Using VASP at the SCAN level, we have calculated the density of states near the Fermi level and Fermi velocity of 13 crystals of two elements, and the table below sets them side by side. Before these calculations were made, the crystal structures had been relaxed with a different method, PBE. We should add that the mean atomic mass does not come from the calculations, since it is fixed by the chemical formula alone.

```json
[
  {"crystal": "Ni3Pt", "structure": "Cu3Au type", "DOS within 0.2 eV of the Fermi level (states/eV per atom)": 1.2, "mean atomic mass (u)": 92.8, "mean Fermi velocity (×10⁵ m/s)": 2.9},
  {"crystal": "NbRu3", "structure": "Cu3Au type", "DOS within 0.2 eV of the Fermi level (states/eV per atom)": 1.1, "mean atomic mass (u)": 99.0, "mean Fermi velocity (×10⁵ m/s)": 5.0},
  {"crystal": "IrRu2", "structure": "Immm", "DOS within 0.2 eV of the Fermi level (states/eV per atom)": 0.9, "mean atomic mass (u)": 131.5, "mean Fermi velocity (×10⁵ m/s)": 6.0},
  {"crystal": "AgTe", "structure": "zinc blende", "DOS within 0.2 eV of the Fermi level (states/eV per atom)": 0.9, "mean atomic mass (u)": 117.7, "mean Fermi velocity (×10⁵ m/s)": 5.7},
  {"crystal": "LuTe", "structure": "NiAs type", "DOS within 0.2 eV of the Fermi level (states/eV per atom)": 0.8, "mean atomic mass (u)": 151.3, "mean Fermi velocity (×10⁵ m/s)": 4.0},
  {"crystal": "Ni3Pt", "structure": "P-6m2", "DOS within 0.2 eV of the Fermi level (states/eV per atom)": 0.8, "mean atomic mass (u)": 92.8, "mean Fermi velocity (×10⁵ m/s)": 3.8},
  {"crystal": "RuSi2", "structure": "I4/mmm", "DOS within 0.2 eV of the Fermi level (states/eV per atom)": 0.6, "mean atomic mass (u)": 52.4, "mean Fermi velocity (×10⁵ m/s)": 5.3},
  {"crystal": "SiSn", "structure": "CsCl type", "DOS within 0.2 eV of the Fermi level (states/eV per atom)": 0.5, "mean atomic mass (u)": 73.4, "mean Fermi velocity (×10⁵ m/s)": 13.9},
  {"crystal": "MoB2", "structure": "P6/mmm", "DOS within 0.2 eV of the Fermi level (states/eV per atom)": 0.5, "mean atomic mass (u)": 39.2, "mean Fermi velocity (×10⁵ m/s)": 6.8},
  {"crystal": "PdGe", "structure": "zinc blende", "DOS within 0.2 eV of the Fermi level (states/eV per atom)": 0.5, "mean atomic mass (u)": 89.5, "mean Fermi velocity (×10⁵ m/s)": 9.2},
  {"crystal": "NiPt", "structure": "R-3m", "DOS within 0.2 eV of the Fermi level (states/eV per atom)": 0.4, "mean atomic mass (u)": 126.9, "mean Fermi velocity (×10⁵ m/s)": 7.6},
  {"crystal": "NbIr3", "structure": "Cu3Au type", "DOS within 0.2 eV of the Fermi level (states/eV per atom)": 0.3, "mean atomic mass (u)": 167.4, "mean Fermi velocity (×10⁵ m/s)": 6.3},
  {"crystal": "Ag3Au", "structure": "R-3m", "DOS within 0.2 eV of the Fermi level (states/eV per atom)": 0.3, "mean atomic mass (u)": 130.1, "mean Fermi velocity (×10⁵ m/s)": 13.5}
]
```

Of the crystals in the table, SiSn has the highest Fermi velocity, 13.9 ×10⁵ m/s, and Ni3Pt (Cu3Au type) the lowest, 2.9 ×10⁵ m/s. The table suggests that the Fermi velocity generally runs against the density of states near the Fermi level: crystals whose density of states near the Fermi level is higher mostly have a Fermi velocity that is lower. The tendency does not hold for SiSn and NbIr3. With a higher density of states near the Fermi level (0.5 states/eV per atom against 0.3 states/eV per atom), SiSn still has a higher Fermi velocity (13.9 ×10⁵ m/s against 6.3 ×10⁵ m/s).